Crystals of three elements: minimum direct gaps

The table that follows gathers 7 crystals of three elements together with their minimum direct gaps. The values are not measured but calculated, with PBE0 as implemented in VASP. Before these calculations, I relaxed the structures with a different method, r2SCAN. Unlike the other columns, the mean atomic mass requires no calculation of the kind described here, since it is fixed by the formula.

| crystal | mean atomic mass (u) | minimum direct gap (eV) |
|---|---|---|
| Ga3InSb4 (Amm2) | 101 | 0.23 |
| Ga2AsP (P-4m2) | 61 | 2.67 |
| Mg2TeSe (I-42d) | 64 | 3.84 |
| SrSnO3 (Imma) | 51 | 4.20 |
| CdSiO3 (R-3) | 38 | 5.06 |
| La2Sn2O7 (Fd-3m) | 57 | 5.16 |
| Ti2SnO6 (C2) | 34 | 6.08 |

- There is a tendency, though not a strict one, for the mean atomic mass to decrease as the minimum direct gap increases.
- A counterexample: Mg2TeSe (minimum direct gap 3.84 eV, mean atomic mass 64 u) and Ga2AsP (minimum direct gap 2.67 eV, mean atomic mass 61 u). The minimum direct gap of Mg2TeSe is larger, yet its mean atomic mass is higher.
- Of the crystals in the table, Ti2SnO6 has the largest minimum direct gap, 6.08 eV, and Ga3InSb4 the smallest, 0.23 eV.